Below are the minimum direct gaps of 9 crystals that contain aluminium. They were calculated, not measured. The method was LDA (VWN), and the program was FLEUR. Structures were not relaxed in this step. They had been relaxed beforehand with PBEsol. The mean atomic mass is not a result of the calculations. It follows from the formula.

| crystal | structure | mean atomic mass (u) | minimum direct gap (eV) |
|---|---|---|---|
| YScAlN3 | P3m1 | 34 | 1.379 |
| InAlN2 | R-3m | 42 | 2.160 |
| Al2BAsP2 | I-4m2 | 34 | 0.672 |
| Al2PN | Pmn2_1 | 25 | 0.148 |
| LaAlO3 | P3m1 | 43 | 2.645 |
| YAlN2 | I4_1/amd | 36 | 1.043 |
| Sc5AlN6 | P-6m2 | 28 | 1.339 |
| Sc3AlN4 | Pmmm | 27 | 0.164 |
| LaAlO3 | I4/mcm | 43 | 3.581 |

The table shows a tendency. A higher mean atomic mass usually comes with a larger minimum direct gap. Compare Al2BAsP2 with Sc5AlN6. Al2BAsP2 has the higher mean atomic mass of the two, 34 u against 28 u. Its minimum direct gap is still smaller, 0.672 eV against 1.339 eV. This pair is an exception. The minimum direct gap ranges from 0.148 eV for Al2PN to 3.581 eV for LaAlO3 (I4/mcm).